## Calculated density of states near the Fermi level and outward shift of the neighbours: point defects in crystals that contain tungsten

What the table holds is the density of states near the Fermi level and outward shift of the neighbours of 16 point defects in crystals that contain tungsten, and every value comes from a PBE calculation run in VASP.

| crystal | crystal structure | defect | DOS within 0.4 eV of the Fermi level (states/eV per atom) | mean outward shift of neighbours (Å) |
|---|---|---|---|---|
| Hf2AlW2C3 | P-3m1 | W-on-Hf antisite (3-fold site), cell of 48 atoms | 0.4 | −0.060 |
| NbW2Mo | C2/m | W vacancy, cell of 31 atoms | 0.6 | −0.033 |
| WMoSi2Ge2 | P4mm | Mo vacancy, cell of 23 atoms | 0.2 | −0.032 |
| Al10WMo | P312 | Al vacancy (site 5 of 5), cell of 35 atoms | 0.3 | −0.027 |
| W3Mo5 | Pmmm | W vacancy (next to 6 Mo and 2 W), cell of 31 atoms | 0.6 | −0.023 |
| Al5CuWMo | Cmmm | Cu vacancy, +1.5% biaxial strain in the (110) plane, cell of 31 atoms | 0.2 | −0.019 |
| HfW2 | cubic Laves | Hf vacancy, cell of 23 atoms | 0.7 | −0.002 |
| WMo3N4 | P-3m1 | W vacancy, cell of 31 atoms | 0.4 | 0.002 |
| Al5AuW2 | P4/mmm | Al-on-W antisite (next to 8 Al and 4 Au), cell of 32 atoms | 0.4 | 0.006 |
| VWN2 | P6_3/mmc | N vacancy, cell of 31 atoms | 0.4 | 0.027 |
| TaW2N3 | P-6m2 | W vacancy, cell of 23 atoms | 0.2 | 0.046 |
| TaW2Si6 | Fmmm | Si-on-W antisite, cell of 27 atoms | 0.3 | 0.046 |
| ZrW2 | cubic Laves | Zr-on-W antisite, cell of 24 atoms | 0.6 | 0.049 |
| W3MoN4 | Cm | W vacancy (site 3 of 3), cell of 23 atoms | 0.4 | 0.065 |
| ReWO6 | P4/mmm | O vacancy (next to 2 Re), cell of 31 atoms | 0.3 | 0.081 |
| WSiC2 | P6_3mc | Si-on-C antisite (3-fold site), cell of 32 atoms | 0.4 | 0.217 |

There is no obvious connection in this table between the density of states near the Fermi level of a crystal and its outward shift of the neighbours. Of all the crystals here, the Si-on-C antisite in WSiC2 gives the largest outward shift of the neighbours, 0.217 Å, and the W-on-Hf antisite in Hf2AlW2C3 the smallest outward shift of the neighbours, −0.060 Å. Averaging the outward shift of the neighbours over the 3 crystals that contain silicon gives 0.077 Å. Over the others it gives 0.009 Å.